Below are 11 films that contain copper with their mean nearest-neighbour distance and surface energy. All values were calculated with r2SCAN in GPAW.

```
crystal,crystal structure,film,mean nearest-neighbour distance (Å),surface energy (J/m²)
CuBr(110),zinc blende,8.1 Å,2.389,0.097
AlCuRu(110),half-Heusler,9.9 Å,2.447,0.167
TlCuSe2(110),I-42d,8.3 Å,2.428,0.347
InCuSe2(110),I-42d,4.1 Å,2.439,0.361
GaCuS2(110),I-42d,7.5 Å,2.241,0.557
CuGeAsSe(11-20),R3m,5.9 Å,2.379,0.565
BaCu2As2(101),I4/mmm,3.9 Å,2.538,0.645
Cu3Sn(0001),P6_3/mmc,8.5 Å,2.611,1.017
CuAg(001),P4/nmm,21.5 Å,2.597,1.042
Ga2Cu(001),P4/mmm,17.3 Å,2.569,1.126
Cu3Au(111),Cu3Au type,4.3 Å,2.579,1.262
```

The surface energy is highest for Cu3Au(111), at 1.262 J/m², and lowest for CuBr(110), at 0.097 J/m². In most cases a higher surface energy goes with a larger mean nearest-neighbour distance, although there are exceptions. CuGeAsSe(11-20) has a higher surface energy than AlCuRu(110) (0.565 J/m² against 0.167 J/m²), but its mean nearest-neighbour distance, 2.379 Å, is smaller than that of AlCuRu(110), 2.447 Å.